The maximum zone-centre phonon frequency without LO shift, density and volume per atom tabulated here were calculated for 10 crystals that contain zinc. The calculations used PET-MAD-S 1.6 and were run in UPET. Unlike the other columns, the mean atomic mass is taken from the formula rather than from the calculations.

```json
[
  {"crystal": "Zn3Pb3Te5Se", "structure": "P3m1", "max. phonon at Γ, no LO shift (cm⁻¹)": 193.41, "mean atomic mass (u)": 127.89, "density (g/cm³)": 6.02, "volume per atom (Å³)": 35.28},
  {"crystal": "Mg2ZnCdO4", "structure": "P4/mmm", "max. phonon at Γ, no LO shift (cm⁻¹)": 575.90, "mean atomic mass (u)": 36.30, "density (g/cm³)": 5.67, "volume per atom (Å³)": 10.62},
  {"crystal": "ZnAg2SiS4", "structure": "I-4", "max. phonon at Γ, no LO shift (cm⁻¹)": 473.30, "mean atomic mass (u)": 54.68, "density (g/cm³)": 4.37, "volume per atom (Å³)": 20.80},
  {"crystal": "Y3ZnN", "structure": "Pm-3m", "max. phonon at Γ, no LO shift (cm⁻¹)": 381.65, "mean atomic mass (u)": 69.22, "density (g/cm³)": 5.30, "volume per atom (Å³)": 21.67},
  {"crystal": "ScZn2Au", "structure": "Heusler", "max. phonon at Γ, no LO shift (cm⁻¹)": 249.13, "mean atomic mass (u)": 93.17, "density (g/cm³)": 9.62, "volume per atom (Å³)": 16.08},
  {"crystal": "MgZn2SeS2", "structure": "I-4m2", "max. phonon at Γ, no LO shift (cm⁻¹)": 365.71, "mean atomic mass (u)": 49.69, "density (g/cm³)": 3.82, "volume per atom (Å³)": 21.62},
  {"crystal": "HfZn3Ga3", "structure": "R-3m", "max. phonon at Γ, no LO shift (cm⁻¹)": 230.62, "mean atomic mass (u)": 83.40, "density (g/cm³)": 7.77, "volume per atom (Å³)": 17.82},
  {"crystal": "SrZnF4", "structure": "P4/mmm", "max. phonon at Γ, no LO shift (cm⁻¹)": 425.33, "mean atomic mass (u)": 38.17, "density (g/cm³)": 4.84, "volume per atom (Å³)": 13.08},
  {"crystal": "Zn2Bi", "structure": "I4_1/amd", "max. phonon at Γ, no LO shift (cm⁻¹)": 178.12, "mean atomic mass (u)": 113.25, "density (g/cm³)": 9.29, "volume per atom (Å³)": 20.23},
  {"crystal": "ZnSn5Se6", "structure": "R3", "max. phonon at Γ, no LO shift (cm⁻¹)": 163.85, "mean atomic mass (u)": 94.40, "density (g/cm³)": 4.90, "volume per atom (Å³)": 32.02}
]
```

In terms of maximum zone-centre phonon frequency without LO shift, Mg2ZnCdO4 (575.90 cm⁻¹) and ZnSn5Se6 (163.85 cm⁻¹) mark the two ends of the range. On balance, a higher mean atomic mass goes with a lower maximum zone-centre phonon frequency without LO shift in this set. One departure from the trend involves Zn3Pb3Te5Se and ZnSn5Se6. The mean atomic mass is 127.89 u for Zn3Pb3Te5Se and 94.40 u for ZnSn5Se6, whereas the maximum zone-centre phonon frequency without LO shift is 193.41 cm⁻¹ and 163.85 cm⁻¹ respectively, so the maximum zone-centre phonon frequency without LO shift of Zn3Pb3Te5Se is higher despite its higher mean atomic mass.